Calculated volume per atom, density and maximum atomic spin moment of crystals that contain manganese

We collect here the volume per atom, density and maximum atomic spin moment of 7 crystals that contain manganese. Each value was computed with LDA using SIESTA.

| crystal | volume per atom (Å³) | density (g/cm³) | max. spin moment of an atom (μB) |
|---|---|---|---|
| MnW (Cmmm) | 13.12 | 15.110 | 1.284 |
| MnCoO3 (R-3) | 8.77 | 6.129 | 2.281 |
| MnBe2Co (Heusler) | 8.66 | 6.326 | 2.419 |
| Mn2CoGe (F-43m) | 10.99 | 9.123 | 2.551 |
| RbMnTe2 (I-4m2) | 31.38 | 5.233 | 3.927 |
| V2MnCrO7 (C2) | 11.30 | 4.284 | 4.127 |
| MnGeO3 (R-3) | 10.21 | 5.709 | 4.474 |

The maximum atomic spin moment ranges from 1.284 μB for MnW to 4.474 μB for MnGeO3. The data show a tendency for the density and the maximum atomic spin moment to move in opposite directions. A crystal with a higher density mostly has a smaller maximum atomic spin moment. A counterexample is found in Mn2CoGe and MnCoO3. With 9.123 g/cm³ against 6.129 g/cm³, Mn2CoGe has the higher density. With 2.551 μB against 2.281 μB, its maximum atomic spin moment is still larger than that of MnCoO3.